The table lists the net spin moment per atom and band gap on the k-point mesh of 12 crystals that contain oxygen, as calculated with PBE+U in VASP. A gap below 0.1 eV counts as zero.

| crystal | net moment per atom (μB) | gap on the k-point mesh (eV) |
|---|---|---|
| Cr2InSbO6 (R3) | 0.600 | 1.2 |
| VMnAgO4 (Pnma) | 0.000 | 2.0 |
| BaCr2Ga2O7 (C2/c) | 0.500 | 1.6 |
| Na2TiCr2O7 (Fmmm) | 0.333 | 0.3 |
| La2FeNiO6 (P2_1/c) | 0.600 | 0.0 |
| Ta2Mn2Fe2O9 (P-3c1) | 0.000 | 3.0 |
| CaNi2O4 (P2/c) | 0.286 | 0.3 |
| VMnCdO4 (Cmcm) | 0.571 | 1.3 |
| Li2V3SbO8 (R-3m) | 0.000 | 1.9 |
| NaLi4CrO4 (Pmmn) | 0.300 | 1.4 |
| Sr3CaV2O9 (P-62c) | 0.000 | 2.2 |
| SrMn3Ni4O12 (Im-3) | 0.750 | 0.0 |

For the 3 entries that contain nickel, the mean net spin moment per atom comes to 0.545 μB. The other entries give a mean of 0.256 μB. A tendency is seen for the band gap on the k-point mesh to fall as the net spin moment per atom rises: a larger net spin moment per atom mostly goes with a smaller band gap on the k-point mesh.

Against the trend, a larger net spin moment per atom is found for BaCr2Ga2O7 than for CaNi2O4 (0.500 μB and 0.286 μB), whereas the band gap on the k-point mesh of BaCr2Ga2O7 is larger: 1.6 eV, compared with 0.3 eV. VMnCdO4 and Na2TiCr2O7 also depart from the tendency. Although a larger net spin moment per atom is obtained for VMnCdO4 (0.571 μB, compared with 0.333 μB for Na2TiCr2O7), its band gap on the k-point mesh of 1.3 eV is larger than the 0.3 eV found for Na2TiCr2O7.